For 11 films with (010) faces, the work function and density of states near the Fermi level were calculated with LDA in SIESTA 5.4.2, and the results are collected below. The geometries were taken from an earlier relaxation with PBE, a method different from the one used here.

```
crystal       crystal structure    film  work function (eV)  DOS within 0.2 eV of the Fermi level (states/eV per atom)
ZrTa2C3(010)               Immm   9.1 Å                3.53                                                      0.207
HfNbO4(010)                Pmmn   3.6 Å                3.78                                                      0.216
NiPtSi2(010)             Pmn2_1  10.8 Å                4.98                                                      0.332
VBiN2F2(010)               Cmmm   7.5 Å                5.81                                                      0.423
PdPtSi2(010)             Pmc2_1   6.1 Å                5.04                                                      0.465
CuAuSn2(010)               Imm2  16.0 Å                4.51                                                      0.513
TaWO4(010)                 Cmmm   3.6 Å                5.40                                                      0.561
ScNbSi2(010)             Pmc2_1  10.4 Å                3.58                                                      0.690
TaVH(010)                  Fdd2   4.5 Å                4.41                                                      0.775
TiWSi2(010)               P-6m2   7.4 Å                3.87                                                      0.820
Nb2VSn(010)                Ama2   7.3 Å                4.46                                                      1.155
```

Among these crystals, ZrTa2C3(010) has the smallest work function, 3.53 eV, and VBiN2F2(010) the largest, 5.81 eV. Knowing the work function of one of these crystals tells us little about its density of states near the Fermi level. The mean work function is 3.94 eV for the 3 crystals that contain niobium and 4.69 eV for those that do not. The comparison of CuAuSn2(010) with Nb2VSn(010) shows that a similar work function (4.51 eV and 4.46 eV) does not imply a similar density of states near the Fermi level (0.513 states/eV per atom and 1.155 states/eV per atom).